Each row of the table is one of 8 crystals that contain nitrogen, with its formation energy, minimum optical phonon frequency and mean nearest-neighbour distance as obtained from PET-OMat-S calculations in UPET.

```
crystal       structure  formation energy (eV/atom)  min. optical phonon at Γ (cm⁻¹)  mean nearest-neighbour distance (Å)
Sc2ZrN3           P-3m1                      -1.956                              157                                2.263
ScAl2GaN4          P4mm                      -1.058                              138                                2.021
Ti4NbN5            R-3m                      -1.613                              114                                2.134
ZrNb6N7            R-3m                      -1.037                               72                                2.224
V3Zn3Ga2N2        P-4m2                      -0.123                               34                                2.186
ZnCuIN              R3m                       0.416                              -67                                2.305
YSc8Ga2BiN12       C2/m                      -1.280                             -190                                2.232
VCo2N3            P-3m1                      -0.112                             -226                                2.018
```

There is no clear connection here between the minimum optical phonon frequency and the mean nearest-neighbour distance. At 2.305 Å, the mean nearest-neighbour distance of ZnCuIN is the largest in this set, while VCo2N3 has the smallest mean nearest-neighbour distance, 2.018 Å. The phonon table lists imaginary frequencies as negative numbers. Any negative value therefore indicates that the structure, as it stands, is not stable.